### The maximum shift of a host atom, density of states near the Fermi level and outward shift of the neighbours of point defects in crystals that contain gallium from calculation

We calculated the maximum shift of a host atom, density of states near the Fermi level and outward shift of the neighbours of 16 point defects in crystals that contain gallium with r2SCAN, using the unnamed code, and collected the results in the table below.

```
crystal      crystal structure                                                               defect  max. shift of a host atom (Å)  DOS within 0.4 eV of the Fermi level (states/eV per atom)  mean outward shift of neighbours (Å)
GaCuS2                  Pmn2_1                  S vacancy (next to 1 Cu and 3 Ga), cell of 31 atoms                            1.2                                                       0.22                                 -0.30
GaB6As                      C2                          B vacancy (site 12 of 12), cell of 31 atoms                            0.7                                                       0.09                                 -0.09
Ga3InSb2As2               Pmm2                           Ga vacancy (site 1 of 2), cell of 31 atoms                            0.5                                                       0.28                                 -0.25
Ga4Sb2AsP                   Cm                    Ga-on-Sb antisite (site 1 of 2), cell of 32 atoms                            0.2                                                       0.14                                 -0.16
ScZrGa2Ge2                Amm2                                         Sc vacancy, cell of 35 atoms                            0.2                                                       0.42                                 -0.10
ScAl2GaP4               P4/mmm  Ga vacancy, +3% biaxial strain in the (001) plane, cell of 31 atoms                            0.1                                                       0.34                                  0.08
YGa3Pt                   I-4m2                                         Pt vacancy, cell of 24 atoms                            0.1                                                       0.36                                 -0.14
Mg2Ga3Ru                  R-3m                                         Mg vacancy, cell of 23 atoms                            0.1                                                       0.39                                 -0.02
Sc4GaPt3                  R-3m                           Pt vacancy (8-fold site), cell of 31 atoms                            0.1                                                       0.56                                 -0.02
LaMgGa                   P-62m                                  Mg-on-La antisite, cell of 27 atoms                            0.1                                                       0.41                                 -0.04
GaCu6Sn                  P-6m2                    Ga-on-Cu antisite (site 1 of 2), cell of 24 atoms                            0.1                                                       0.26                                  0.04
ZrTi2Ga4                I4/mmm                                         Ti vacancy, cell of 27 atoms                            0.1                                                       0.61                                 -0.07
Mg6GaSb                   Pmm2                                  Mg-on-Sb antisite, cell of 32 atoms                            0.1                                                       0.42                                 -0.02
Nb2GaC                P6_3/mmc                                          C vacancy, cell of 31 atoms                            0.0                                                       0.44                                 -0.01
GaPt5P                  P4/mmm                                         Ga vacancy, cell of 27 atoms                            0.0                                                       0.40                                 -0.02
Nb3Ga                    Pm-3n                                         Ga vacancy, cell of 31 atoms                            0.0                                                       1.18                                  0.01
```

A larger maximum shift of a host atom was, as a rule, accompanied by a smaller outward shift of the neighbours. Against this tendency, the maximum shift of a host atom of the Ga vacancy in ScAl2GaP4 (0.1 Å) exceeded that of the Ga vacancy in GaPt5P (0.0 Å), while the outward shift of the neighbours of the Ga vacancy in ScAl2GaP4, at 0.08 Å, was larger than that of the Ga vacancy in GaPt5P, at -0.02 Å. The mean outward shift of the neighbours was -0.17 Å among the 3 crystals that contain arsenic and -0.05 Å among the others.